**Calculated defect formation energy, maximum gap near the Fermi level and maximum shift of a host atom of gallium vacancies in crystals that contain phosphorus**

We look at 7 gallium vacancies in crystals that contain phosphorus in this table. The columns hold the defect formation energy, maximum gap near the Fermi level and maximum shift of a host atom. Every value was calculated with VASP 6.6.1 using PBE.

| crystal | crystal structure | defect | defect formation energy (eV) | max. gap near the Fermi level (eV) | max. shift of a host atom (Å) |
|---|---|---|---|---|---|
| GaAlP2 | P3m1 | Ga vacancy, cell of 35 atoms | 4.4 | 1.25 | 0.1 |
| AlGa3AsP3 | R3m | Ga vacancy (site 3 of 3), cell of 31 atoms | 4.1 | 0.99 | 0.1 |
| Ga5As3P2 | I-4m2 | Ga vacancy (next to 4 P), cell of 29 atoms | 4.1 | 0.56 | 0.1 |
| GaInP2 | Cm | Ga vacancy (site 1 of 3), cell of 35 atoms | 4.1 | 0.84 | 0.2 |
| Ga3InP4 | R3m | Ga vacancy (site 3 of 3), cell of 31 atoms | 4.0 | 0.76 | 0.1 |
| GaB3P4 | P-43m | Ga vacancy, cell of 31 atoms | 2.6 | 0.28 | 0.2 |
| Al3GaSb2P2 | P-4m2 | Ga vacancy, cell of 31 atoms | 1.6 | 0.31 | 0.4 |

There is a trend here. As the defect formation energy goes up, the maximum gap near the Fermi level tends to go up too. Expect some exceptions. The trend does not hold for every pair. Compare the Ga vacancy in Ga5As3P2 with the Ga vacancy in Ga3InP4. The defect formation energy of the Ga vacancy in Ga5As3P2 is 4.1 eV, that of the Ga vacancy in Ga3InP4 is 4.0 eV. But the maximum gap near the Fermi level of the Ga vacancy in Ga5As3P2 is smaller, at 0.56 eV against 0.76 eV. For the Ga vacancy in GaAlP2 the defect formation energy is 4.4 eV. No crystal in the table goes above that. For the Ga vacancy in Al3GaSb2P2 it is 1.6 eV, and none goes below. The defects are neutral. Their energies are for atoms exchanged with the pure elements.